### Calculated surface energy and mean nearest-neighbour distance of films with (11-20) faces

Calculations with PET-OMAD-S, run in UPET 0.3.1, provide the surface energy and mean nearest-neighbour distance of the 11 films with (11-20) faces listed below.

```
crystal            crystal structure    film  surface energy (J/m²)  mean nearest-neighbour distance (Å)
GaTlAsP(11-20)                  P3m1  10.2 Å                    0.4                                 2.45
CaCdAsBr(11-20)                P-6m2   7.2 Å                    0.2                                 2.69
B2PN(11-20)                      R3m   7.2 Å                    0.8                                 1.63
CdSn2As2(11-20)                 R-3m   6.1 Å                    0.6                                 2.71
GeSiC2(11-20)                    R3m   4.8 Å                    2.0                                 1.66
ScGaN2(11-20)                   R-3m   4.6 Å                    2.5                                 2.05
Al2GaInP4(11-20)                 R3m   9.8 Å                    0.9                                 2.36
Si3C(11-20)                      R3m  16.5 Å                    0.8                                 2.01
Ga3Sb2As(11-20)                 P3m1   4.3 Å                    0.5                                 2.51
Ti3AlN4(11-20)                  P3m1   8.0 Å                    1.9                                 1.90
SnPb4Te4Se(11-20)                R3m   4.5 Å                    0.2                                 2.94
```

Of all the entries, SnPb4Te4Se(11-20) shows the largest mean nearest-neighbour distance (2.94 Å) and B2PN(11-20) the smallest (1.63 Å). As a rule, those crystals whose surface energy is higher have a mean nearest-neighbour distance that is smaller. Not every crystal fits. ScGaN2(11-20) has a higher surface energy than B2PN(11-20) (2.5 J/m² against 0.8 J/m²), but a larger mean nearest-neighbour distance (2.05 Å against 1.63 Å). CdSn2As2(11-20) and GaTlAsP(11-20) also run against the tendency: the surface energy is higher for CdSn2As2(11-20), at 0.6 J/m² compared with 0.4 J/m², while the mean nearest-neighbour distance of CdSn2As2(11-20), 2.71 Å, is larger than that of GaTlAsP(11-20), 2.45 Å.